The table below lists the density, volume per atom and Fermi velocity of 13 crystals that contain lutetium, calculated with r2SCAN in GPAW. It should be kept in mind that the mean atomic mass follows from the formula and is therefore not an outcome of the calculations. Whether each of these crystals can actually be prepared is not determined by calculations of this type, and several exist only on paper.

\begin{tabular}{lrrrrr}
\hline
crystal & structure & density (g/cm³) & volume per atom (Å³) & mean Fermi velocity (×10⁵ m/s) & mean atomic mass (u) \\
\hline
LuTaZnPt & P4mm & 14.1 & 18.17 & 4.04 & 154.09 \\
LuI2 & fluorite & 6.9 & 34.33 & 4.18 & 142.92 \\
LuPd3 & Cu3Au type & 12.3 & 16.70 & 4.51 & 123.56 \\
LuZn & CsCl type & 9.7 & 20.66 & 5.39 & 120.17 \\
LuYCuOs & F-43m & 11.1 & 19.31 & 5.96 & 129.41 \\
LuYAgOs & F-43m & 11.4 & 20.53 & 6.21 & 140.49 \\
LuHg & CsCl type & 13.1 & 23.80 & 6.81 & 187.78 \\
LuB2 & P6/mmm & 9.8 & 11.12 & 7.30 & 65.53 \\
LuH2 & fluorite & 9.5 & 10.36 & 7.74 & 59.00 \\
LuAu & CsCl type & 14.3 & 21.54 & 7.90 & 185.97 \\
LuGa3 & Cu3Au type & 8.9 & 18.02 & 8.24 & 96.03 \\
LuInAu2 & Heusler & 14.0 & 20.24 & 9.43 & 170.93 \\
LuS & rock salt & 8.9 & 19.25 & 9.72 & 103.52 \\
\hline
\end{tabular}

Among these crystals, the volume per atom is largest for LuI2 (34.33 Å³) and smallest for LuH2 (10.36 Å³). In most cases, a higher mean atomic mass is accompanied by a larger volume per atom.

Compared with LuZn, LuTaZnPt has the higher mean atomic mass (154.09 u against 120.17 u) and nevertheless the smaller volume per atom (18.17 Å³ against 20.66 Å³), contrary to the tendency. In mean atomic mass, LuI2 and LuYAgOs are almost equal, at 142.92 u and 140.49 u. In volume per atom, by contrast, they differ distinctly, at 34.33 Å³ and 20.53 Å³.